Calculated Young's modulus and transverse speed of sound of crystals with the rock-salt structure

Listed are 8 crystals with the rock-salt structure with their Young's modulus and transverse speed of sound, as calculated with PBE+D3(BJ) in VASP.

| crystal | Young's modulus (GPa) | transverse speed of sound (km/s) |
|---|---|---|
| InSe | 40.08 | 1.50 |
| CdSe | 81.04 | 2.10 |
| CdS | 98.46 | 2.51 |
| ZnSe | 101.58 | 2.47 |
| CdO | 129.08 | 2.45 |
| SrO | 145.11 | 3.43 |
| ZnO | 180.91 | 3.17 |
| InN | 257.69 | 3.51 |

Transverse speed of sound and Young's modulus tend to rise together, a higher transverse speed of sound mostly going with a higher Young's modulus. CdS departs from this: its transverse speed of sound is higher than that of CdO (2.51 km/s against 2.45 km/s), yet its Young's modulus is lower (98.46 GPa against 129.08 GPa). For the 3 crystals that contain selenium, the mean Young's modulus is 74.23 GPa, against 162.25 GPa for the others. The Young's modulus decreases steadily down the group: CdO 129.08 GPa, CdS 98.46 GPa, CdSe 81.04 GPa.